In the following table, 11 crystals of the NiAs type are compared by their density of states near the Fermi level and Fermi velocity, as calculated with r2SCAN+rVV10 in VASP. Before these calculations, all structures had been relaxed using PBEsol. Unlike the other columns, the mean atomic mass is derived from the formula rather than from the calculations.

```
crystal  DOS within 0.2 eV of the Fermi level (states/eV per atom)  mean atomic mass (u)  mean Fermi velocity (×10⁵ m/s)
NiBi                                                          0.61                   134                             6.4
CoTe                                                          0.66                    93                             3.8
MoP                                                           0.40                    63                             6.3
CoBi                                                          0.74                   134                             4.7
NiTe                                                          0.58                    93                             5.0
CoGe                                                          0.54                    66                             5.2
CrSb                                                          0.40                    87                             5.5
WN                                                            0.37                    99                             8.4
RhTe                                                          0.56                   115                             5.2
ScTe                                                          0.69                    86                             3.5
MoAs                                                          0.46                    85                             5.7
```

The highest density of states near the Fermi level belongs to CoBi (0.74 states/eV per atom), the lowest to WN (0.37 states/eV per atom). A higher Fermi velocity tends to go with a lower density of states near the Fermi level, although the relation is not strict. The tendency does not hold for NiBi and CoGe: NiBi has the higher Fermi velocity of the two, 6.4 ×10⁵ m/s against 5.2 ×10⁵ m/s, but its density of states near the Fermi level, 0.61 states/eV per atom, is higher than that of CoGe, 0.54 states/eV per atom. Taken as a group, the 3 crystals that contain cobalt average 0.65 states/eV per atom in density of states near the Fermi level. The others average 0.51 states/eV per atom.